The table listed the minimum direct gap and effective electron mass of 13 crystals of three elements, calculated with PBE in GPAW. Before these calculations, all structures had been relaxed using r2SCAN. The mean atomic mass came from the formula alone and needed no calculation.

| crystal | mean atomic mass (u) | minimum direct gap (eV) | electron mass (mₑ) |
|---|---|---|---|
| TiSiO4 (F-43m) | 23 | 4.31 | 3.70 |
| Ta2Pb3O8 (C2) | 85 | 3.21 | 0.81 |
| SiGeO4 (I-4) | 27 | 4.96 | 0.55 |
| Tl3AsS3 (R3m) | 112 | 1.12 | 0.42 |
| Si3Ge3N8 (Cc) | 30 | 3.59 | 0.39 |
| AlHO2 (Pa-3) | 15 | 5.60 | 0.38 |
| InAgO2 (R-3m) | 64 | 1.05 | 0.30 |
| Mg2PCl (P-6m2) | 29 | 1.23 | 0.30 |
| Cd2Sn3O8 (C2/m) | 55 | 1.24 | 0.21 |
| Al3Sb2As (I-4m2) | 67 | 0.94 | 0.13 |
| Zn4HgTe5 (I-4) | 110 | 0.82 | 0.06 |
| NaBiTe2 (I4_1/amd) | 122 | 0.46 | 0.06 |
| Cd4HgTe5 (I-4) | 129 | 0.39 | 0.04 |

- The crystals with the larger effective electron mass generally also had the larger minimum direct gap.
- An exception was Ta2Pb3O8: its effective electron mass of 0.81 mₑ was larger than the 0.38 mₑ of AlHO2, yet its minimum direct gap, 3.21 eV, was smaller than that of AlHO2, 5.60 eV.
- No crystal in the table exceeded TiSiO4 in effective electron mass, which came to 3.70 mₑ, and none fell below Cd4HgTe5, at 0.04 mₑ.